Here are 12 crystals that contain selenium with their effective electron mass and minimum direct gap, calculated with mTASK using VASP 6.6.1. Relaxation of the structures was done earlier, with r2SCAN. Only the mean atomic mass is not a result of the calculations, since it follows from the formula.

```
crystal	structure	electron mass (mₑ)	mean atomic mass (u)	minimum direct gap (eV)
Cd3TeSeS	Imm2	0.164	95.98	2.04
Zn3TeSeS	Imm2	0.189	72.46	2.68
MgZnSe2	R3m	0.223	61.91	3.51
Mg3Hg2Se5	I-4m2	0.271	86.90	1.65
In2SeS2	Imm2	0.299	74.55	1.85
Ca2CdSe2F2	P-4m2	0.409	55.50	3.82
Al2SeS2	Imm2	0.414	39.41	2.85
Sr2CdSe2F2	P-4m2	0.416	69.08	3.76
Ba2CdSe2F2	P-4m2	0.423	83.29	3.54
Ga2TeSeS	Cc	0.496	75.62	3.17
LiTa2AgSe6	R3	0.506	95.05	1.23
IrSnSe	P2_1/c	1.774	129.97	1.14
```

Ca2CdSe2F2 has the largest minimum direct gap in the table, at 3.82 eV, and IrSnSe the smallest, at 1.14 eV. Broadly speaking, a crystal with a larger minimum direct gap has a lower mean atomic mass, but the pattern is not strict.

Sr2CdSe2F2 and Al2SeS2 go the other way. The minimum direct gap is 3.76 eV for Sr2CdSe2F2 and 2.85 eV for Al2SeS2, so larger for Sr2CdSe2F2, but the mean atomic mass of Sr2CdSe2F2 is higher, 69.08 u against 39.41 u. Ba2CdSe2F2 and Zn3TeSeS are another exception: Ba2CdSe2F2 has the larger minimum direct gap (3.54 eV against 2.68 eV), yet its mean atomic mass is higher than that of Zn3TeSeS (83.29 u against 72.46 u). The 3 crystals that contain fluorine have a mean minimum direct gap of 3.71 eV, and the others one of 2.24 eV.